Computed volume per atom and formation energy for a set of crystals that contain phosphorus

For 12 crystals that contain phosphorus, the table gives the volume per atom and formation energy as calculated with PBE. The calculations were run in the unnamed code. No calculation is involved in the mean atomic mass, which is obtained from the formula.

| crystal | mean atomic mass (u) | volume per atom (Å³) | formation energy (eV/atom) |
|---|---|---|---|
| Nb4PC2S (P-6m2) | 57.34 | 13.7 | -0.8546 |
| Al5GaP6 (C2/m) | 32.54 | 16.4 | -0.3132 |
| Ga4P3N (P-43m) | 48.23 | 18.3 | -0.2846 |
| Zn3P2 (Pn-3m) | 51.62 | 18.6 | -0.0167 |
| HfGaP2F (P-6m2) | 65.83 | 19.4 | -0.9985 |
| Ca3TiP2C (P-6m2) | 34.58 | 22.3 | -0.4256 |
| Al2In2AsP3 (Pmm2) | 56.43 | 24.1 | -0.4008 |
| Cd3P2 (Pn-3m) | 79.84 | 24.5 | 0.1128 |
| AlGa4Sb3AsP (Cm) | 77.71 | 26.6 | -0.2314 |
| In6AsP5 (Cm) | 76.56 | 27.3 | -0.1304 |
| ZnSnSbP (I2_12_12_1) | 84.21 | 27.7 | -0.0849 |
| In4SbP3 (P3m1) | 84.25 | 28.8 | -0.1625 |

The largest volume per atom in the table belongs to In4SbP3 (28.8 Å³), and the smallest to Nb4PC2S (13.7 Å³). The volume per atom mostly follows the mean atomic mass, so that a higher mean atomic mass tends to come with a larger volume per atom. This does not hold for Nb4PC2S and Ca3TiP2C. Although Nb4PC2S has the higher mean atomic mass of the two (57.34 u against 34.58 u), its volume per atom is smaller, at 13.7 Å³ against 22.3 Å³.

Whether each of these crystals can be made is not something these calculations show, and some exist only on paper.